Change in volume per atom and distance to the site's neighbours of silver-doped crystals from calculation

In a series of UPET calculations with PET-OMAD-S, the change in volume per atom and distance to the site's neighbours were determined for 12 silver-doped crystals, and the table summarizes the outcome.

| crystal | crystal structure | defect | change in volume (%) | mean distance to neighbours (Å) |
|---|---|---|---|---|
| PdIr2 | I4/mmm | Ag-doped, cell of 27 atoms | 0.5 | 2.731 |
| PtS | P4_2/m | Ag-doped, cell of 32 atoms | 1.2 | 2.456 |
| ZnCd2Te3 | Imm2 | Ag-doped, cell of 30 atoms | −0.7 | 2.740 |
| ZnGaInTe4 | I-4 | Ag-doped, cell of 35 atoms | 0.1 | 2.756 |
| LiBr | wurtzite | Ag-doped, cell of 36 atoms | 1.0 | 2.657 |
| PtMo3 | Pm-3n | Ag-doped, cell of 32 atoms | 0.2 | 2.787 |
| SnPbTeS | R3m | Ag-doped, cell of 28 atoms | −2.1 | 2.920 |
| Nb3Pb | Pm-3n | Ag-doped, cell of 32 atoms | −0.8 | 2.911 |
| Mg2Si | antifluorite | Ag-doped, cell of 48 atoms | −0.5 | 2.747 |
| ZnS | R3m | Ag-doped, cell of 30 atoms | 1.2 | 2.451 |
| IrRu | R-3m | Ag-doped, cell of 32 atoms | 0.6 | 2.737 |
| Cu | fcc | Ag-doped, cell of 27 atoms | 1.9 | 2.577 |

Of all the crystals listed, Ag-doped SnPbTeS shows the largest distance to the site's neighbours (2.920 Å) and Ag-doped ZnS the smallest (2.451 Å). Crystals with a larger distance to the site's neighbours tend to have a smaller change in volume per atom, although the trend is not strict. An exception to the trend appears when Ag-doped PtMo3 is compared with Ag-doped ZnCd2Te3. The distance to the site's neighbours of Ag-doped PtMo3, 2.787 Å, is larger than that of Ag-doped ZnCd2Te3, 2.740 Å, and still its change in volume per atom is larger, 0.2 % against −0.7 %. The 3 crystals that contain tellurium have a mean distance to the site's neighbours of 2.805 Å, while the remaining crystals average 2.673 Å.